I ran MACE-MPA-0 calculations in MACE 0.3.16 for 9 crystals that contain oxygen, and the table below gives the formation energy and longitudinal speed of sound that came out of them.

| crystal | structure | formation energy (eV/atom) | longitudinal speed of sound (km/s) |
|---|---|---|---|
| Si2GeSn3O12 | P1 | −2.0233 | 3.466 |
| InCuSnO4 | Imma | −1.3067 | 4.762 |
| ZrHfSiGeO8 | Pm | −2.8529 | 5.656 |
| KYHf2O6 | Fm-3m | −3.2138 | 6.345 |
| Sc2AlBiO6 | R3 | −2.8648 | 6.430 |
| ScInO3 | Cc | −2.6035 | 6.500 |
| Ba4Zr2HfTiO12 | I4/mmm | −3.3685 | 6.526 |
| Hf2SiGeO8 | Cmm2 | −2.8952 | 6.915 |
| LaAlO3 | cubic perovskite | −3.4590 | 7.565 |

The formation energy and the longitudinal speed of sound broadly run against each other here, so that a higher formation energy usually comes with a lower longitudinal speed of sound. An example that does not follow the pattern is ScInO3, whose formation energy of −2.6035 eV/atom exceeds the −3.2138 eV/atom of KYHf2O6, while the longitudinal speed of sound of ScInO3 (6.500 km/s) is higher than that of KYHf2O6 (6.345 km/s). Of all the crystals in the table, InCuSnO4 has the highest formation energy, at −1.3067 eV/atom, while LaAlO3 has the lowest, at −3.4590 eV/atom. If you separate out the 4 crystals that contain hafnium, their mean formation energy is −3.0826 eV/atom, against −2.4515 eV/atom for the remaining ones. Whether all of these crystals can be made is not something these calculations can tell, and some of them exist only on paper so far.